For each of 16 crystals of space group Imm2, the formation energy and Poisson's ratio were calculated with SevenNet-l3i5, using SevenNet 0.13.0, and are entered in the table.

| crystal | formation energy (eV/atom) | Poisson's ratio |
|---|---|---|
| FeCoNi | -0.079 | 0.36 |
| Al2In3Sb3As2 | -0.195 | 0.33 |
| Si3GeC2 | 0.081 | 0.25 |
| SiGeSnPbO8 | -1.536 | 0.29 |
| Ca3Al2GaSb | -0.494 | 0.30 |
| Ta2W2Si7Ge | -0.302 | 0.30 |
| TaPd3Rh5 | -0.245 | 0.38 |
| ZnCdHgSe3 | -0.503 | 0.35 |
| Ag2Au6Sn | -0.039 | 0.47 |
| Ag4Au4Sn | -0.053 | 0.45 |
| Pd3Rh5W | -0.073 | 0.36 |
| TiCoNiSi6 | -0.380 | 0.35 |
| AlIn2P2N | -0.243 | 0.34 |
| SrCaNb2O6 | -2.736 | 0.36 |
| Co3Ni | -0.028 | 0.31 |
| Cd7Te2Se2S3 | -0.573 | 0.36 |

Sorting by Poisson's ratio does not put the formation energy in any recognisable order. Of all entries, Si3GeC2 shows the highest formation energy (0.081 eV/atom) and SrCaNb2O6 the lowest (-2.736 eV/atom).